Volume per atom and net spin moment per atom in a set of crystals of four elements

Below are the volume per atom and net spin moment per atom of 8 crystals of four elements. We calculated them with PBE+U, using VASP.

| crystal | structure | volume per atom (Å³) | net moment per atom (μB) |
|---|---|---|---|
| MgMnSiO4 | Pnma | 11.42 | 0.0 |
| FeAgBO3 | P-1 | 11.90 | 0.0 |
| CaV3CoO10 | P-1 | 13.07 | 0.0 |
| La3Cr5SnO14 | P321 | 13.75 | 0.7 |
| SrNi2Si2O8 | P-3m1 | 15.52 | 0.0 |
| Ba2Tl2FeO6 | I4/mmm | 16.70 | 0.3 |
| Cs5FeCo2O6 | I-42d | 23.67 | 0.1 |
| Eu2BIN2 | P2_1/m | 24.07 | 2.3 |

A near match in volume per atom (23.67 Å³ for Cs5FeCo2O6, 24.07 Å³ for Eu2BIN2) does not mean a near match in net spin moment per atom. Here it is 0.1 μB against 2.3 μB. Compare the volume per atom with the net spin moment per atom. In most cases the crystal whose volume per atom is larger also has the larger net spin moment per atom. Compare Cs5FeCo2O6 and La3Cr5SnO14. Cs5FeCo2O6 has the larger volume per atom, 23.67 Å³ against 13.75 Å³. But its net spin moment per atom, 0.1 μB, is smaller than the 0.7 μB of La3Cr5SnO14.